All of the numbers in the following table come from calculations with PET-OMAD-S, run in UPET. They give the density, Young's modulus, Poisson's ratio and transverse speed of sound of 9 crystals of space group Amm2.

| crystal | density (g/cm³) | Young's modulus (GPa) | Poisson's ratio | transverse speed of sound (km/s) |
|---|---|---|---|---|
| HfTiSi4 | 6.285 | 228.52 | 0.213 | 3.9 |
| TiSi3C4 | 3.391 | 268.09 | 0.270 | 5.6 |
| HfSi3C4 | 5.508 | 231.95 | 0.290 | 4.0 |
| Hf2Ru3MoSi3 | 10.509 | 268.15 | 0.291 | 3.1 |
| ZrSi3C4 | 3.930 | 216.27 | 0.300 | 4.6 |
| IrMoO5 | 6.751 | 214.91 | 0.320 | 3.5 |
| La2InSi | 6.190 | 59.67 | 0.336 | 1.9 |
| CaHfPt2 | 12.954 | 102.07 | 0.346 | 1.7 |
| Mg4TeSe2S | 3.208 | 32.49 | 0.376 | 1.9 |

- Of all the crystals listed, Mg4TeSe2S has the highest Poisson's ratio (0.376) and HfTiSi4 the lowest (0.213).
- There is a clear inverse trend between the Young's modulus and the Poisson's ratio. On the whole, the crystals with a higher Young's modulus show a lower Poisson's ratio.
- We should not expect the rule to hold for every pair. For Hf2Ru3MoSi3 and HfTiSi4, the Young's modulus values are 268.15 GPa and 228.52 GPa, so Hf2Ru3MoSi3 has the higher one, but the Poisson's ratio values are 0.291 and 0.213, and the Poisson's ratio of Hf2Ru3MoSi3 is higher.
- In TiSi3C4 0.270, ZrSi3C4 0.300, HfSi3C4 0.290, one element is exchanged for the next member of its group, yet the Poisson's ratio follows no single direction along the series.